Here are 9 sheets that contain germanium with their mean nearest-neighbour distance and energy above the bulk. The values come from PBE+D3(BJ) calculations run in Quantum ESPRESSO.

```
crystal,form,mean nearest-neighbour distance (Å),energy above the bulk (J/m²)
GeSnSe4,2 layers,2.6107,0.388
GeSe2,2 layers,2.5711,0.390
GeSn3S8,2 layers,2.5137,0.340
GeSeS,single layer,2.4794,0.372
GeSnS4,single layer,2.4609,0.329
Ge2P2Te,single layer,2.4274,0.658
GeS2,3 layers,2.2499,0.327
Ge2CO2,4 layers,1.8463,0.383
Hg2GeO4,single layer,1.8340,0.825
```

GeSnSe4 has the largest mean nearest-neighbour distance in the table at 2.6107 Å, and Hg2GeO4 the smallest at 1.8340 Å. Mean nearest-neighbour distance and energy above the bulk don't follow each other in any obvious way here. A similar mean nearest-neighbour distance doesn't mean a similar energy above the bulk. Ge2CO2 has 1.8463 Å and Hg2GeO4 has 1.8340 Å, but their energy above the bulk comes out at 0.383 J/m² and 0.825 J/m².